### Point defects in crystals that contain nitrogen: change in volume per atom, density of states near the Fermi level and distance to the site's neighbours

Listed below are 9 point defects in crystals that contain nitrogen. For each, the change in volume per atom, density of states near the Fermi level and distance to the site's neighbours were calculated with PBE, using VASP 6.6.1.

| crystal | crystal structure | defect | change in volume (%) | DOS within 0.4 eV of the Fermi level (states/eV per atom) | mean distance to neighbours (Å) |
|---|---|---|---|---|---|
| Nb2WCN2 | P3m1 | Se-doped, cell of 24 atoms | 4.886 | 0.20 | 2.3962 |
| Hf3TiN4 | R-3m | S-doped, cell of 32 atoms | 3.140 | 0.34 | 2.4547 |
| HfTa2Nb4N7 | C2/m | Pb-doped, cell of 42 atoms | 2.962 | 0.33 | 2.4152 |
| MoN | P6_3/mmc | 25% O | 1.761 | 0.59 | 2.3044 |
| Nb3W2C2N3 | P3m1 | 12.5% B | 0.389 | 0.20 | 2.2383 |
| Hf3Ti2N5 | R-3m | 16.7% Zr | 0.388 | 0.38 | 2.2850 |
| NbN | Amm2 | 6.25% Ta, −1.2% biaxial strain in the (10-10) plane | -0.011 | 0.13 | 2.2109 |
| TaMo2N3 | Pmm2 | 25% Nb | -0.084 | 0.45 | 2.2090 |
| GaInAsN | R3m | Cd-doped, cell of 28 atoms | -0.103 | 0.13 | 2.3783 |

The largest distance to the site's neighbours in the table belongs to S-doped Hf3TiN4, at 2.4547 Å. The smallest belongs to TaMo2N3 with 25% Nb, at 2.2090 Å. Crystals with a larger change in volume per atom mostly have a larger distance to the site's neighbours as well. This is a tendency, and exceptions occur. Nb3W2C2N3 with 12.5% B and Cd-doped GaInAsN form an exception. The change in volume per atom of Nb3W2C2N3 with 12.5% B is 0.389 %, against -0.103 % for Cd-doped GaInAsN. The distance to the site's neighbours of Nb3W2C2N3 with 12.5% B is 2.2383 Å, which is smaller than the 2.3783 Å of Cd-doped GaInAsN. Among the crystals, 3 contain hafnium. Their mean distance to the site's neighbours is 2.3850 Å, against 2.2895 Å for the rest.